# Antimony-doped crystals: change in volume per atom and distance to the site's neighbours

Using CP2K with PBE+D3, the change in volume per atom and distance to the site's neighbours were calculated for 8 antimony-doped crystals, and the results are collected below.

```
crystal    crystal structure                                                                 defect  change in volume (%)  mean distance to neighbours (Å)
CdSn5O6                 Pmm2                                             Sb-doped, cell of 24 atoms                  -1.3                            2.145
CdTe             zinc blende                                             Sb-doped, cell of 32 atoms                  -0.2                            2.764
Al4As3P                 Pmm2                                             Sb-doped, cell of 32 atoms                   1.6                            2.621
Bi4Se3                  R-3m                                             Sb-doped, cell of 28 atoms                  -0.5                            2.968
Ge2Se3S                 P3m1                                             Sb-doped, cell of 24 atoms                   3.5                            2.535
SiGe4Sn                 P3m1                                             Sb-doped, cell of 24 atoms                   3.4                            2.721
Sn2TeSeS2               P3m1  Sb-doped, −0.75% biaxial strain in the (0001) plane, cell of 24 atoms                   2.9                            2.877
Sn2TeSe2S               P3m1     Sb-doped, −1% biaxial strain in the (0001) plane, cell of 24 atoms                   0.1                            3.007
```

Among the crystals listed, Sb-doped Ge2Se3S has the largest change in volume per atom (3.5 %) and Sb-doped CdSn5O6 the smallest (-1.3 %). Within this set, the change in volume per atom shows no consistent dependence on the distance to the site's neighbours.